**Calculated change in volume per atom and distance to the site's neighbours of point defects in crystals that contain nitrogen**

We calculate the change in volume per atom and distance to the site's neighbours of 16 point defects in crystals that contain nitrogen with SevenNet-0, using SevenNet 0.13.0, and collect the results in the table below.

| crystal | crystal structure | defect | change in volume (%) | mean distance to neighbours (Å) |
|---|---|---|---|---|
| Cu8AgN3 | Cmmm | Cd-doped, cell of 24 atoms | 1.02 | 2.70 |
| Sr2NCl | R-3m | C-doped, +1% biaxial strain in the (0001) plane, cell of 28 atoms | 0.47 | 2.69 |
| TaNbCN | P3m1 | 25% F, −2.4% biaxial strain in the (0001) plane | 2.31 | 2.46 |
| ZrHf3C3N | R3m | B-doped, cell of 32 atoms | 0.67 | 2.36 |
| Ti3CN2 | P-3m1 | Se-doped, cell of 24 atoms | 5.64 | 2.34 |
| Hf3InN4 | Pm-3m | Zr-doped, cell of 64 atoms | 0.19 | 2.33 |
| ZrHf3N4 | P4/mmm | B-doped, cell of 32 atoms | 1.40 | 2.29 |
| Sc3AlInN5 | Cm | O-doped, cell of 30 atoms | -0.31 | 2.28 |
| Sc3In2N5 | R-3m | 11.1% Ti | -1.29 | 2.19 |
| Si2GeN4 | P2_1/m | S-doped, cell of 28 atoms | 4.26 | 2.17 |
| AlGa5N6 | Cm | In-doped, cell of 48 atoms | 1.36 | 2.12 |
| Ti2InN | P6_3/mmc | 12.5% C | 0.37 | 2.12 |
| Zr3Ge3N8 | R3 | C-doped, cell of 28 atoms | -0.09 | 1.97 |
| SiGe5N8 | I-4 | 20% Ga | 2.37 | 1.90 |
| Si3N4 | Fd-3m | Al-doped, cell of 28 atoms | 1.33 | 1.87 |
| Ca3BN3 | P4/mmm | C-doped, cell of 28 atoms | 0.70 | 1.43 |

Se-doped Ti3CN2 has the largest change in volume per atom in the table, 5.64 %, and Sc3In2N5 with 11.1% Ti has the smallest, -1.29 %. The change in volume per atom goes up and down with no clear dependence on the distance to the site's neighbours. Averaged over the 4 crystals that contain indium, the change in volume per atom comes to -0.26 %. The other crystals give a mean of 1.79 %.